**Crystals of four elements, calculated mean nearest-neighbour distance and net spin moment per atom**

This table holds calculated mean nearest-neighbour distance and net spin moment per atom for 15 crystals of four elements. The calculations used PBE and were run in VASP 6.6.1.

| crystal | structure | mean nearest-neighbour distance (Å) | net moment per atom (μB) |
|---|---|---|---|
| VMn2BiO7 | Cm | 1.860 | 0.73 |
| MnFeAs2O6 | Cm | 1.861 | 0.83 |
| HfTi2VO8 | Cm | 1.878 | 0.08 |
| Sc2TiFeO6 | Amm2 | 1.884 | 0.40 |
| Sr2VSbO6 | Pm | 1.996 | 0.07 |
| La2MnFeO6 | R-3 | 2.047 | 0.70 |
| MnCdSn2O6 | R3 | 2.104 | 0.50 |
| La2ScTiO6 | R-3 | 2.117 | 0.10 |
| Ba2NbCoO6 | P4/mmm | 2.155 | 0.30 |
| CoNi2RuSi4 | Pm | 2.320 | 0.03 |
| VNiPt2Si2 | Pmc2_1 | 2.387 | 0.30 |
| MgVAsP | P-6m2 | 2.522 | 0.17 |
| Ba2TiVS6 | P-3m1 | 2.589 | 0.02 |
| Fe3WMo2Ge2 | Pmm2 | 2.617 | 0.76 |
| MnFe4Pd2Pt | Pmmm | 2.654 | 2.00 |

For MnFe4Pd2Pt the mean nearest-neighbour distance is 2.654 Å, the largest value here. For VMn2BiO7 it is 1.860 Å, the smallest value. No clear link between the mean nearest-neighbour distance and the net spin moment per atom is seen here.